# Values of density of states near the Fermi level and work function in a set of films with (110) faces

We calculated the density of states near the Fermi level and work function of 10 films with (110) faces with optB88-vdW, using CP2K, and list them in the following table. Crystal structures were taken from earlier r2SCAN relaxations.

```
crystal       crystal structure    film  DOS within 0.2 eV of the Fermi level (states/eV per atom)  work function (eV)
NbO(110)                  Pm-3m   6.9 Å                                                      0.796                 3.3
LaIrP(110)               I4_1md   5.8 Å                                                      0.498                 3.5
TiMoN(110)               I4_1md   5.9 Å                                                      0.986                 3.8
TiNbC2(110)              P4/mmm   8.8 Å                                                      0.260                 4.2
In2Ir(110)         antifluorite   4.5 Å                                                      0.601                 4.5
TiRu2Si(110)            Heusler  10.5 Å                                                      0.420                 4.6
MgIr2Si(110)            Heusler   4.2 Å                                                      0.732                 4.6
MgNbPt2(110)             P4/mmm   8.1 Å                                                      0.751                 4.7
Nb8In(110)               I4/mmm  20.8 Å                                                      1.132                 4.8
WMo2(110)                I4/mmm  11.1 Å                                                      0.772                 4.9
```

Values of density of states near the Fermi level range from 0.260 states/eV per atom for TiNbC2(110) to 1.132 states/eV per atom for Nb8In(110). The table shows no clear relation between density of states near the Fermi level and work function.